The table lists the band gaps of 8 crystals of three elements, as calculated with LDA+U in GPAW 26.7.0 with local orbitals. Prior to these calculations, the structures had been relaxed with PBE+D3(BJ). The mean atomic mass column follows directly from the formula, not from the calculations.

\begin{tabular}{lrrr}
\hline
crystal & structure & mean atomic mass (u) & band gap (eV) \\
\hline
CuScO2 & P4/mmm & 35.1 & 0.00 \\
InCuO2 & P4mm & 52.6 & 0.00 \\
GaCuO2 & P4mm & 41.3 & 0.00 \\
AlCuO2 & P4/mmm & 30.6 & 0.00 \\
VOF3 & Pnc2 & 24.8 & 2.26 \\
VOF3 & P4\_1 & 24.8 & 3.45 \\
VOF3 & P-42\_1m & 24.8 & 3.59 \\
VOF3 & P2\_1/c & 24.8 & 3.68 \\
\hline
\end{tabular}

The mean band gap is 3.25 eV for the 4 crystals that contain vanadium and 0.00 eV for all others in the table. Crystals with a larger band gap tend to have a lower mean atomic mass.